Here are 16 films that contain oxygen with their mean nearest-neighbour distance and surface energy, all calculated with rigid-ion Morse in LAMMPS 22 Jul 2025.

| crystal | crystal structure | film | mean nearest-neighbour distance (Å) | surface energy (J/m²) |
|---|---|---|---|---|
| TiGeO4(010) | Cmmm | 16.3 Å | 1.88 | 1.74 |
| MgZr2O5(001) | Cmcm | 10.4 Å | 2.01 | 2.52 |
| Sr2ZrTiO6(100) | I4/m | 8.5 Å | 2.05 | 1.72 |
| MgGeO3(0001) | R-3 | 13.8 Å | 1.88 | 1.22 |
| GeO2(100) | P4_2/mnm | 11.1 Å | 1.83 | 2.10 |
| SnO2(101) | rutile | 8.0 Å | 2.00 | 2.02 |
| Si2SnO6(001) | C2/c | 5.1 Å | 1.65 | 2.08 |
| GeSnO4(100) | Pmn2_1 | 9.3 Å | 1.84 | 2.18 |
| Mg4ZnO5(110) | I4/m | 4.7 Å | 2.02 | 1.68 |
| ZrO2(010) | Pca2_1 | 10.1 Å | 2.08 | 2.84 |
| CaAl2O4(010) | P2_1/m | 7.5 Å | 1.91 | 1.60 |
| Mg2ZnO3(100) | C2/m | 12.8 Å | 2.10 | 1.06 |
| MgSiO3(100) | C2/m | 15.5 Å | 1.76 | 1.23 |
| LiAlO2(11-20) | R-3m | 7.0 Å | 1.85 | 2.67 |
| TiSnO4(100) | I-4m2 | 5.8 Å | 1.90 | 1.58 |
| TiO2(001) | rutile | 7.4 Å | 1.85 | 2.25 |

Here the surface energy and the mean nearest-neighbour distance seem unrelated, at least in any way the table makes clear. Si2SnO6(001) has the smallest mean nearest-neighbour distance, 1.65 Å, and Mg2ZnO3(100) the largest, 2.10 Å.